Calculated lattice parameter c and density for crystals of space group C2/m that contain bromine

Below are the lattice parameter c and density for 6 crystals of space group C2/m that contain bromine. All values come from PBE+D3(BJ) calculations that I ran in Quantum ESPRESSO 7.5.

| crystal | c (Å) | density (g/cm³) |
|---|---|---|
| Mg2BrCl3 | 8.645 | 2.8 |
| ZnCdBr4 | 6.747 | 5.1 |
| GaCuBr4 | 6.477 | 5.1 |
| CdHgBr4 | 7.000 | 5.9 |
| BiBr3 | 6.832 | 5.3 |
| SbBr3 | 6.821 | 4.4 |

I find the largest lattice parameter c for Mg2BrCl3, 8.645 Å, and the smallest lattice parameter c for GaCuBr4, 6.477 Å. Within this table, the lattice parameter c does not follow the density in either direction.